### Values of densities of states near the Fermi level for a set of crystals of three elements

For 18 crystals of three elements, I calculated the densities of states near the Fermi level with LDA in VASP, and the results are in the table below. Relaxation of the structures was done earlier, with r2SCAN. The average atomic mass column needs no calculation beyond the formula itself.

| crystal | DOS within 0.2 eV of the Fermi level (states/eV per atom) | mean atomic mass (u) |
|---|---|---|
| Ti3TaSi4 (Pmm2) | 0.49 | 54.61 |
| MoSiGe (Fdd2) | 0.29 | 65.55 |
| InBP2 (P-3m1) | 0.36 | 46.89 |
| Hf4CN3 (Pm-3m) | 0.27 | 96.00 |
| SiSnP2 (I-42d) | 0.14 | 52.19 |
| ZrHfSn (P-62m) | 0.54 | 129.47 |
| Rb2TaBr6 (Fm-3m) | 0.97 | 92.37 |
| Na2TaBr6 (Fm-3m) | 0.83 | 78.48 |
| Ti2MoSi6 (C222) | 0.29 | 40.02 |
| Li2CdGe (Heusler) | 0.33 | 49.73 |
| Pd3PtGe4 (Pm) | 0.27 | 100.61 |
| HfTi5Sn4 (P4/m) | 0.96 | 89.27 |
| LaPd2Sb2 (P4/nmm) | 0.38 | 119.05 |
| NiPdGe2 (P2_1/m) | 0.34 | 77.59 |
| ZrHfC2 (R-3m) | 0.15 | 73.43 |
| Zr2TiN (P6_3/mmc) | 0.95 | 61.08 |
| Ti2SiGe (Pmn2_1) | 0.32 | 49.11 |
| NiRuSi4 (P4/mmm) | 0.35 | 45.35 |

Rb2TaBr6 has the highest density of states near the Fermi level in the table, at 0.97 states/eV per atom, and SiSnP2 the lowest, at 0.14 states/eV per atom. I can't see any clear relation between the mean atomic mass and the density of states near the Fermi level in this table.

Although Na2TaBr6 and NiPdGe2 are nearly matched in mean atomic mass (78.48 u and 77.59 u), their density of states near the Fermi level is quite different, 0.83 states/eV per atom for Na2TaBr6 and 0.34 states/eV per atom for NiPdGe2. The 3 crystals that contain tantalum have a mean density of states near the Fermi level of 0.76 states/eV per atom, and the others one of 0.40 states/eV per atom.